This table covers 7 films that contain silicon. Their density of states near the Fermi level and work function were calculated in SIESTA 5.4.2 at the AM05 level. All crystal structures used here come from an earlier relaxation with PBEsol.

| crystal | crystal structure | film | DOS within 0.2 eV of the Fermi level (states/eV per atom) | work function (eV) |
|---|---|---|---|---|
| CoSi2(111) | fluorite | 18.4 Å | 0.5 | 5.016 |
| TiPdSi2(010) | Pmc2_1 | 9.5 Å | 0.6 | 4.496 |
| WSi2(001) | I4/mmm | 3.9 Å | 1.0 | 4.407 |
| NiSi(001) | Pnma | 11.0 Å | 0.4 | 4.247 |
| CoCuSi2(010) | Pmc2_1 | 5.6 Å | 0.6 | 3.937 |
| Nb4CoSi(101) | P4/mcc | 7.7 Å | 1.1 | 3.742 |
| YAlSi(100) | Cmcm | 8.0 Å | 0.5 | 3.211 |

Of all entries, CoSi2(111) has the largest work function, at 5.016 eV, and YAlSi(100) the smallest, at 3.211 eV. For these crystals, knowing the density of states near the Fermi level says little about the work function.